**Elastic constant C13, shear modulus and mean nearest-neighbour distance of crystals of space group R-3m**

Listed below are 13 crystals of space group R-3m with their elastic constant C13, shear modulus and mean nearest-neighbour distance, each worked out in UPET with PET-MAD-S 1.6.

```json
[
  {"crystal": "Li4AgI5", "C13 (GPa)": 13, "shear modulus (GPa)": 14.6, "mean nearest-neighbour distance (Å)": 3.0017},
  {"crystal": "Pd3Pb2As", "C13 (GPa)": 82, "shear modulus (GPa)": 14.6, "mean nearest-neighbour distance (Å)": 2.7430},
  {"crystal": "Ba4CdHgSn2", "C13 (GPa)": 15, "shear modulus (GPa)": 17.2, "mean nearest-neighbour distance (Å)": 3.6418},
  {"crystal": "Pb2SeS", "C13 (GPa)": 42, "shear modulus (GPa)": 24.6, "mean nearest-neighbour distance (Å)": 3.0231},
  {"crystal": "Pb5SeS4", "C13 (GPa)": 44, "shear modulus (GPa)": 26.3, "mean nearest-neighbour distance (Å)": 3.0028},
  {"crystal": "ZnAl7", "C13 (GPa)": 59, "shear modulus (GPa)": 33.3, "mean nearest-neighbour distance (Å)": 2.7890},
  {"crystal": "AlCu2Ag", "C13 (GPa)": 62, "shear modulus (GPa)": 33.5, "mean nearest-neighbour distance (Å)": 2.5252},
  {"crystal": "MgAl7", "C13 (GPa)": 49, "shear modulus (GPa)": 37.3, "mean nearest-neighbour distance (Å)": 2.8201},
  {"crystal": "LaY4N5", "C13 (GPa)": 72, "shear modulus (GPa)": 108.4, "mean nearest-neighbour distance (Å)": 2.4741},
  {"crystal": "YSc2Al2N5", "C13 (GPa)": 78, "shear modulus (GPa)": 139.7, "mean nearest-neighbour distance (Å)": 2.1732},
  {"crystal": "Ti4NbN5", "C13 (GPa)": 195, "shear modulus (GPa)": 142.3, "mean nearest-neighbour distance (Å)": 2.1233},
  {"crystal": "ScTiN2", "C13 (GPa)": 127, "shear modulus (GPa)": 170.2, "mean nearest-neighbour distance (Å)": 2.1598},
  {"crystal": "Al4GaN5", "C13 (GPa)": 57, "shear modulus (GPa)": 189.1, "mean nearest-neighbour distance (Å)": 2.0294}
]
```

A higher shear modulus mostly goes with a smaller mean nearest-neighbour distance in this table, although the trend is not strict. Not every crystal fits, though. Pb5SeS4 has a higher shear modulus than Pd3Pb2As (26.3 GPa against 14.6 GPa), yet a larger mean nearest-neighbour distance (3.0028 Å against 2.7430 Å).